**Values of formation energy and band gap in crystals of space group Cm that contain phosphorus**

Calculations with PBE in Quantum ESPRESSO supplied the formation energy and band gap of the 16 crystals of space group Cm that contain phosphorus shown in the table.

```
crystal,formation energy (eV/atom),band gap (eV)
Ga8SbAsP6,-0.35,0.37
Nb3AsP2,-0.92,0.00
AlGa3As3P,-0.40,0.70
AlGa3In2P6,-0.38,1.02
Ga5SbAsPN2,-0.13,0.00
Al2Ga3SbAs3P,-0.34,0.46
AlGaIn4AsP5,-0.31,0.60
In6As5P,-0.24,0.00
Al2GaInP4,-0.47,1.56
Al2Ga3Sb3AsP,-0.25,0.21
Ga3As2P,-0.36,0.57
AlIn5As4P2,-0.27,0.00
AlGa3Bi3P,-0.04,0.00
AlIn4AuAs5P,-0.16,0.00
Al4In2As5P,-0.41,1.07
Al6AsP5,-0.33,0.64
```

A mean band gap of 0.36 eV applies to the 13 crystals that contain arsenic, while the rest average 0.86 eV. On the whole, the formation energy falls as the band gap rises, though the trend admits exceptions. Al6AsP5 has a larger band gap than Nb3AsP2 (0.64 eV against 0.00 eV), yet its formation energy is higher, at −0.33 eV/atom against −0.92 eV/atom.